For 10 crystals of space group Amm2 that contain platinum, the Poisson's ratio, volume per atom, transverse speed of sound and minimum optical phonon frequency given here were obtained from PET-OMat-S calculations carried out with UPET.

```
crystal	Poisson's ratio	volume per atom (Å³)	transverse speed of sound (km/s)	min. optical phonon at Γ (cm⁻¹)
Pd5PtSi2Ge	0.3723	14.96	2.059	55
Zr2NiPt	0.3697	18.14	2.072	115
Fe5Co3NiPt	0.3566	11.82	2.223	96
Pd5PtSi3	0.3632	14.53	2.279	64
Al3NiCuPt	0.3496	13.38	2.477	76
Fe2Ni2Pd3Pt	0.2904	13.57	2.539	79
Fe2Ni4PdPt	0.2873	12.38	2.753	99
Co5PtSi3	0.3377	12.02	2.770	75
Al3NiPtMo	0.3091	14.04	2.935	105
TiNbAl3PtRu4	0.2958	14.57	3.201	85
```

There is a general tendency for the transverse speed of sound to be lower in crystals whose Poisson's ratio is higher. This is not without exceptions. Co5PtSi3, whose Poisson's ratio of 0.3377 is higher than that of Fe2Ni2Pd3Pt (0.2904), has a transverse speed of sound of 2.770 km/s, which is higher than the 2.539 km/s of Fe2Ni2Pd3Pt.